The table below lists the formation energy, volume per atom and density of 16 crystals that contain tellurium, calculated with PBE+D3(BJ) in CP2K 2026.2.

```
crystal      structure  formation energy (eV/atom)  volume per atom (Å³)  density (g/cm³)
SnTeO4            Cmmm                       −1.09                13.868             6.19
Mg3TeSe2         P-3m1                       −1.08                22.320             4.44
As4Te3S3          P2/m                       −0.08                23.606             5.48
Cd3TeSe2         P-3m1                       −0.41                24.506             7.03
Na4MgTe2Cl2     I4/mmm                       −1.26                25.239             3.23
Bi3Te2O          P-3m1                       −0.32                28.153             8.83
Cd5TeSe2S2       I-4m2                       −0.61                28.501             5.31
Cd4TeSe2S         P3m1                       −0.51                29.588             5.38
Cd6Te3SeS2        P31m                       −0.54                30.551             5.44
GaAgTe2           Ama2                       −0.15                30.913             5.81
MgZnTe2          P-4m2                       −0.57                31.049             4.61
Cd3Te2S           P31m                       −0.53                31.448             5.50
Hg2TeSe           P3m1                       −0.10                32.779             7.70
KInTe2          I4/mcm                       −0.73                33.481             5.07
HgCdTe2            R3m                       −0.22                35.442             6.66
MgPb5Te3Se3       P3m1                       −0.39                39.157             5.94
```

Of all the crystals in the table, Bi3Te2O has the highest density (8.83 g/cm³) and Na4MgTe2Cl2 has the lowest density (3.23 g/cm³). In this set, a higher density generally comes with a higher formation energy, although the relation is not strict. The trend has exceptions. SnTeO4 has a higher density than Cd4TeSe2S (6.19 g/cm³ against 5.38 g/cm³), yet its formation energy, −1.09 eV/atom, is lower than that of Cd4TeSe2S, −0.51 eV/atom. The same kind of exception appears for Cd3TeSe2 and As4Te3S3. With 7.03 g/cm³, Cd3TeSe2 has a higher density than As4Te3S3, which has 5.48 g/cm³. Even so, the formation energy of Cd3TeSe2 (−0.41 eV/atom) is lower than that of As4Te3S3 (−0.08 eV/atom). The 4 crystals that contain magnesium have a mean density of 4.56 g/cm³, compared with 6.20 g/cm³ for the rest.